# Table of minimum direct gaps for crystals with the antifluorite structure

I ran HSE06 calculations in VASP 6.6.1 for 7 crystals with the antifluorite structure. The table gives their minimum direct gaps. The structures were not relaxed with the method used here. That step was done with PBE. Mean atomic mass needs no calculation here. The formula alone gives it.

| crystal | mean atomic mass (u) | minimum direct gap (eV) |
|---|---|---|
| Cs2Te | 131.1 | 2.941 |
| Rb2Te | 99.5 | 2.804 |
| K2Te | 68.6 | 2.915 |
| Na2Te | 57.9 | 2.800 |
| Mg2Ge | 40.4 | 1.581 |
| Mg2Si | 25.6 | 2.476 |
| Li2S | 15.3 | 5.318 |

For minimum direct gap, Li2S is at the top with 5.318 eV. Mg2Ge is at the bottom with 1.581 eV. Knowing the mean atomic mass of a crystal here tells you little about its minimum direct gap. Moving one element down its group, we get Na2Te 2.800 eV, K2Te 2.915 eV, Rb2Te 2.804 eV, Cs2Te 2.941 eV. The minimum direct gap neither rises nor falls throughout.